I calculated the Debye temperature and shear modulus of 9 crystals that contain magnesium with SevenNet-0, using SevenNet, and the table lists the results.

```
crystal        structure  elastic Debye temperature (K)  shear modulus (GPa)
Mg4Te2SeS             Pm                         235.82                15.58
MgCuBi      half-Heusler                         176.78                16.14
Mg4Se3S            P-43m                         278.79                17.87
MgGeAsP       I2_12_12_1                         267.77                18.68
Mg2Ge2AsP3            C2                         286.16                19.20
CaMgGe      half-Heusler                         306.36                21.82
MgSiO3              Ibam                         518.87                32.75
MgFeCo2          Heusler                         396.57                49.61
MgSiN2             I-42d                         796.83                87.01
```

The highest shear modulus in the table belongs to MgSiN2 (87.01 GPa), the lowest to Mg4Te2SeS (15.58 GPa). On the whole, the shear modulus is higher where the Debye temperature is higher. Compare Mg4Te2SeS and MgCuBi. Although the Debye temperature of Mg4Te2SeS (235.82 K) is higher than that of MgCuBi (176.78 K), the shear modulus of Mg4Te2SeS (15.58 GPa) is lower than that of MgCuBi (16.14 GPa).